**Table of lattice parameter a and density for crystals with the zinc-blende structure**

Below are the lattice parameter a and density of 9 crystals with the zinc-blende structure. All values come from calculations with SevenNet-0 in SevenNet 0.13.0.

```
crystal,a (Å),density (g/cm³)
HfC,5.04,9.864
MoC,4.70,6.924
SnC,5.09,6.601
FeN,4.23,6.130
ZrN,4.99,5.623
GeSn,6.21,5.295
ZnSe,5.74,5.068
BeTe,5.67,4.985
LaAs,6.78,4.550
```

The density mostly runs against the lattice parameter a: crystals with a larger lattice parameter a generally show a lower density. Not every pair follows the tendency. HfC has the larger lattice parameter a (5.04 Å, compared with 4.23 Å for FeN), yet its density is higher (9.864 g/cm³, compared with 6.130 g/cm³). The tendency is broken once more by SnC and ZrN. For SnC we find a lattice parameter a of 5.09 Å, and for ZrN one of 4.99 Å, so SnC has the larger lattice parameter a. Its density, however, is 6.601 g/cm³ and therefore higher than the 5.623 g/cm³ found for ZrN.